Calculated elastic constant C11, longitudinal speed of sound and volume per atom for 16 crystals that contain yttrium follow. Method: PET-OMAD-S, program: UPET.

```
crystal      structure  C11 (GPa)  longitudinal speed of sound (km/s)  volume per atom (Å³)
YMg          CsCl type      51.55                                4.42                 26.53
Y2CdS4           I-42d      71.34                                4.23                 23.51
YSc3Sb4           R-3m     113.36                                4.46                 25.45
YBi          rock salt     144.22                                3.54                 30.31
YSc3As4           R-3m     147.38                                5.39                 20.79
YAl2       cubic Laves     155.99                                6.10                 19.77
Y3TlC            Pm-3m     169.36                                4.83                 22.96
YPd2Si2         I4/mmm     190.97                                5.34                 16.63
YCuAsP          P4/nmm     198.03                                5.40                 17.18
Ba2YBiO6         Fm-3m     244.54                                5.51                 15.73
YAlO3             P3m1     261.43                                5.17                 11.86
YIn3N4           Pm-3m     277.89                                6.14                 13.12
YScInN3           I4mm     319.12                                6.99                 12.74
YRh3C            Pm-3m     324.12                                5.66                 13.98
YB2             P6/mmm     329.14                                8.11                 11.83
YSc2In2N5          R3m     340.49                                6.96                 12.32
```

Elastic constant C11 and volume per atom tend to move in opposite directions: where elastic constant C11 is higher, volume per atom is usually smaller. Compare YRh3C and YAlO3: elastic constant C11 is 324.12 GPa and 261.43 GPa, volume per atom is 13.98 Å³ and 11.86 Å³. So YRh3C has the higher elastic constant C11 but the larger volume per atom. YBi has the largest volume per atom, 30.31 Å³. YB2 has the smallest, 11.83 Å³. Averaged over the 3 crystals that contain indium, volume per atom is 12.73 Å³. Over the remaining crystals it is 19.73 Å³.